Calculated volume per atom and density are given for 16 crystals of space group P-3m1 that contain ruthenium. The calculations were done with r2SCAN in the unnamed code. The mean atomic mass is not a result of the calculations. It follows from the formula.

```
crystal       mean atomic mass (u)  volume per atom (Å³)  density (g/cm³)
Co2RuSi6                        43                  13.3            5.394
Sr3Ti2RuO9                      40                  12.0            5.580
Al3Ru2                          57                  15.3            6.135
Ti2RuC2N                        39                   9.8            6.606
Al3Ni2Ru                        50                  12.3            6.739
Ba3ZrRu2O9                      57                  13.5            6.986
ZrRuN2                          55                  11.2            8.156
TiAl2Ru3                        68                  13.6            8.215
AlCu2Ru                         64                  12.9            8.232
NbRuN2                          55                  10.6            8.735
NbAl2Ru3                        75                  14.1            8.810
Nb4Ru2CN                        75                  13.7            9.058
RuMo                            99                  14.7           11.165
Ti3Ta3Cu2Ru4                   101                  14.9           11.293
RhRu                           102                  13.6           12.428
Ru2W                           129                  14.6           14.608
```

When the crystals are compared, a higher mean atomic mass is usually matched by a larger volume per atom. Against this tendency, the volume per atom of RhRu (13.6 Å³) is smaller than that of Al3Ru2 (15.3 Å³), although RhRu has a higher mean atomic mass (102 u against 57 u).

Calculations of this kind do not show whether all of these crystals can be made. Some of them exist only on paper.